The table below gives band gaps for 7 crystals of three elements, calculated with PBEsol0 using VASP. The crystal structures were relaxed beforehand with a different method, LDA. The column with the mean atomic mass was not calculated. It is simply worked out from the chemical formula.

| crystal | structure | mean atomic mass (u) | band gap (eV) |
|---|---|---|---|
| ZrHfO4 | P-4m2 | 55.62 | 6.64 |
| GeSnO4 | Pmn2_1 | 42.56 | 3.79 |
| Zn5CdS6 | P3m1 | 52.64 | 3.59 |
| Zn5CdSe6 | P3m1 | 76.09 | 2.75 |
| Pb4Te3Se | R-3m | 161.32 | 1.37 |
| Pb2SeS | C2/m | 131.36 | 1.22 |
| Sn4Te3Se | R-3m | 117.08 | 0.24 |

- As a rule, the mean atomic mass is lower where the band gap is larger. This is a tendency, not a strict law.
- Pb4Te3Se and Sn4Te3Se are an example where the tendency fails: the band gap of Pb4Te3Se is larger (1.37 eV against 0.24 eV), and still its mean atomic mass, 161.32 u, is higher than the 117.08 u found for Sn4Te3Se.
- If you separate the 4 crystals that contain selenium from the others, their mean band gap is 1.40 eV, against 4.67 eV for the remainder.